# A table of point defects in crystals that contain zinc with maximum atomic spin moment, substitution energy and distance to the site's neighbours

We ran PBE in the unnamed code on 8 point defects in crystals that contain zinc. What came out is the maximum atomic spin moment, substitution energy and distance to the site's neighbours you see in the table.

| crystal | crystal structure | defect | max. spin moment of an atom (μB) | substitution energy (eV) | mean distance to neighbours (Å) |
|---|---|---|---|---|---|
| MnZn2Te3 | Imm2 | Bi-doped, cell of 36 atoms | 4.156 | 1.927 | 2.748 |
| ZnSb2O4 | P4_2/mbc | Cu-doped, cell of 28 atoms | 0.621 | 1.959 | 2.158 |
| MgZn5O6 | Cm | Cu-doped, cell of 36 atoms | 0.564 | 2.595 | 2.012 |
| Mg3ZnO4 | R-3m | N-doped, cell of 72 atoms | 0.559 | 5.871 | 2.155 |
| InGaZnO4 | R3m | N-doped, cell of 28 atoms | 0.427 | 4.890 | 2.157 |
| MgZnCd2S2O2 | Amm2 | N-doped, cell of 32 atoms | 0.310 | 4.049 | 1.979 |
| MgZnO2 | P-4m2 | Ag-doped, cell of 32 atoms | 0.290 | 6.198 | 2.221 |
| Zn2Al3InO8 | Cm | Au-doped, cell of 28 atoms | 0.250 | 4.782 | 2.222 |

Now compare the substitution energy with the maximum atomic spin moment. A higher substitution energy mostly comes with a smaller maximum atomic spin moment. But look at N-doped Mg3ZnO4 and N-doped MgZnCd2S2O2. N-doped Mg3ZnO4 has the higher substitution energy, 5.871 eV against 4.049 eV. Yet its maximum atomic spin moment is larger: 0.559 μB against 0.310 μB. Which crystal has the highest substitution energy? That's Ag-doped MgZnO2, at 6.198 eV. The lowest belongs to Bi-doped MnZn2Te3, at 1.927 eV. Compare Bi-doped MnZn2Te3 and Cu-doped ZnSb2O4. The substitution energy is almost the same, 1.927 eV and 1.959 eV. The maximum atomic spin moment isn't: 4.156 μB against 0.621 μB. These are neutral defects. Any atom added or removed comes from or goes to the pure element.